This entry collects the minimum direct gap and volume per atom of 10 crystals that contain boron. The values are results of r2SCAN+D4 calculations performed with the unnamed plane-wave code.

```
crystal     structure  minimum direct gap (eV)  volume per atom (Å³)
B2Te5            I4/m                     1.19                26.635
InAg2BS4          I-4                     1.76                19.982
GaBAs2            R3m                     0.65                17.941
GaBAsN          P-6m2                     0.30                17.517
GaBPN           P-6m2                     0.40                16.514
B2PN             Amm2                     1.41                12.621
BP           wurtzite                     2.90                11.551
BP        zinc blende                     3.62                11.548
AlB3N4           Imm2                     3.34                 9.931
Al2BN3         Cmc2_1                     5.49                 8.656
```

- The values of minimum direct gap lie between 0.30 eV, found for GaBAsN, and 5.49 eV, found for Al2BN3.
- A tendency is apparent: the volume per atom is mostly smaller in those crystals where the minimum direct gap is larger.
- An exception is found in B2Te5 and GaBAsN. The minimum direct gap of B2Te5 is larger (1.19 eV against 0.30 eV), but its volume per atom, at 26.635 Å³, is larger than that of GaBAsN, at 17.517 Å³.
- The mean minimum direct gap is 0.45 eV for the 3 crystals that contain gallium, as against 2.82 eV for the rest of the table.